# Density and maximum zone-centre phonon frequency without LO shift results for crystals that contain tantalum

The table below lists the density and maximum zone-centre phonon frequency without LO shift of 16 crystals that contain tantalum, calculated with PBEsol in VASP. The mean atomic mass listed was obtained from the formula of each crystal.

| crystal | density (g/cm³) | max. phonon at Γ, no LO shift (cm⁻¹) | mean atomic mass (u) |
|---|---|---|---|
| Na2TaNbO6 (R-3) | 5.8 | 924 | 41.6 |
| NaTaO3 (R-3) | 6.5 | 780 | 50.4 |
| RbLiTa2O6 (P4/mmm) | 7.2 | 896 | 55.0 |
| TaB2 (P6_3/mmc) | 11.6 | 897 | 67.5 |
| TaAl3Ag2 (P4mm) | 8.1 | 298 | 79.6 |
| TaSnC2 (P-4m2) | 8.9 | 642 | 80.9 |
| TaAlCu2 (P4mm) | 10.1 | 317 | 83.8 |
| Ta2WMoC4 (Pmm2) | 13.3 | 648 | 86.2 |
| TaPb2BiO6 (Amm2) | 9.0 | 790 | 90.0 |
| TaCo2 (cubic Laves) | 13.6 | 374 | 99.6 |
| TaZn2 (cubic Laves) | 12.0 | 346 | 103.9 |
| TaNb3Sb2As2 (Pmm2) | 9.3 | 257 | 106.6 |
| Ta2NbRu3 (P4/mmm) | 13.5 | 203 | 126.3 |
| Ta6GeSn (Pm-3) | 15.1 | 198 | 159.6 |
| HfTa2 (cubic Laves) | 15.4 | 238 | 180.1 |
| Ta3Au (Pm-3n) | 17.7 | 209 | 185.0 |

In most cases, the crystals with the higher maximum zone-centre phonon frequency without LO shift showed the lower mean atomic mass. Against the tendency, TaPb2BiO6 shows a higher maximum zone-centre phonon frequency without LO shift than TaAl3Ag2 (790 cm⁻¹ vs. 298 cm⁻¹), while its mean atomic mass is higher (90.0 u vs. 79.6 u). Averaged over the 4 crystals that contain oxygen, the maximum zone-centre phonon frequency without LO shift was 848 cm⁻¹. For the rest it was 386 cm⁻¹. The highest maximum zone-centre phonon frequency without LO shift in the table belonged to Na2TaNbO6, at 924 cm⁻¹, and the lowest to Ta6GeSn, at 198 cm⁻¹.